**Computed minimum optical phonon frequency and shear modulus: crystals that contain cobalt**

Listed below are 10 crystals that contain cobalt together with their minimum optical phonon frequency and shear modulus. All values were calculated with EAM using LAMMPS 22 Jul 2025.

| crystal | structure | min. optical phonon at Γ (cm⁻¹) | shear modulus (GPa) |
|---|---|---|---|
| AlCoPt | half-Heusler | 195.5 | 17 |
| CoNiCu2 | Cmmm | 120.2 | 68 |
| Co5Pd | R32 | 111.4 | 57 |
| Fe2CoAg | Pmmm | 102.6 | 40 |
| CoCuAu2 | C2/m | 86.3 | 40 |
| Fe2Co3Au3 | Pmmm | 79.4 | 48 |
| Co2CuAg | R3m | 59.9 | 42 |
| CoNi3Pd4 | R3m | 38.2 | 54 |
| Fe3Co10Pd | P3m1 | 27.2 | 53 |
| Fe3Co10Pt | P3m1 | 26.0 | 52 |

Among the listed crystals, the minimum optical phonon frequency is highest for AlCoPt, at 195.5 cm⁻¹, and lowest for Fe3Co10Pt, at 26.0 cm⁻¹. When the minimum optical phonon frequency and the shear modulus are compared across the table, no consistent relation is found.